# Crystals of space group Amm2: formation energy and mean nearest-neighbour distance

The table below lists the formation energy and mean nearest-neighbour distance of 11 crystals of space group Amm2, all calculated with PBEsol in VASP.

\begin{tabular}{lrr}
\hline
crystal & formation energy (eV/atom) & mean nearest-neighbour distance (Å) \\
\hline
Cu2AgSn & 0.0269 & 2.686 \\
NiCu5Sn2 & -0.0596 & 2.573 \\
In4Au4SnSb3 & -0.1278 & 2.846 \\
Ga4In4SbAs7 & -0.2032 & 2.528 \\
CaCdSn2 & -0.2841 & 3.013 \\
Cd3PbSe4 & -0.4497 & 2.675 \\
MgHg3Se2S2 & -0.4530 & 2.541 \\
Al7Co4CuRh2 & -0.6810 & 2.467 \\
Zr2HfTiNb2N6 & -1.7004 & 2.178 \\
HfTiPb2O6 & -2.5269 & 2.041 \\
Y3BiSeSO4 & -2.6352 & 2.403 \\
\hline
\end{tabular}

The formation energy and the mean nearest-neighbour distance tend to rise together: a higher formation energy mostly goes with a larger mean nearest-neighbour distance. Compare NiCu5Sn2 with CaCdSn2. The formation energy is -0.0596 eV/atom for NiCu5Sn2 and -0.2841 eV/atom for CaCdSn2, so NiCu5Sn2 has the higher formation energy, but its mean nearest-neighbour distance is smaller: 2.573 Å against 3.013 Å.